Calculated mean nearest-neighbour distance and surface energy for 13 films that contain silver (SevenNet-l3i5, SevenNet).

```
crystal            crystal structure    film  mean nearest-neighbour distance (Å)  surface energy (J/m²)
Al4CoAg(11-20)                  R-3m   4.1 Å                                 2.36                   1.22
AlAg(11-20)                  WC type   4.4 Å                                 2.66                   1.06
TaAg3(111)                Cu3Au type   7.2 Å                                 2.87                   0.93
Ag2O3(010)                      Fdd2   9.7 Å                                 2.02                   0.84
CoAgAs2(11-20)                 P-3m1   3.8 Å                                 2.39                   0.71
LaAgO2(11-20)                   R-3m   3.8 Å                                 2.08                   0.52
CrAgSe2(11-20)                   R3m   7.5 Å                                 2.47                   0.41
AlGaAg2As2I2(100)                 C2  15.3 Å                                 2.53                   0.31
AgSnBi(11-20)                   R-3m   9.0 Å                                 2.85                   0.30
CuAgS(010)                      Cmcm  10.1 Å                                 2.29                   0.29
KAg3Se2(110)                    C2/m   8.5 Å                                 2.64                   0.14
AgBr(001)                  rock salt   8.8 Å                                 2.89                   0.10
Ag2SiSe3(100)                 Cmc2_1   6.0 Å                                 2.39                   0.07
```

Sorting by mean nearest-neighbour distance does not put the surface energy in any recognisable order. Split by whether they contain aluminium: 3 crystals do, with a mean surface energy of 0.86 J/m², and the rest average 0.43 J/m².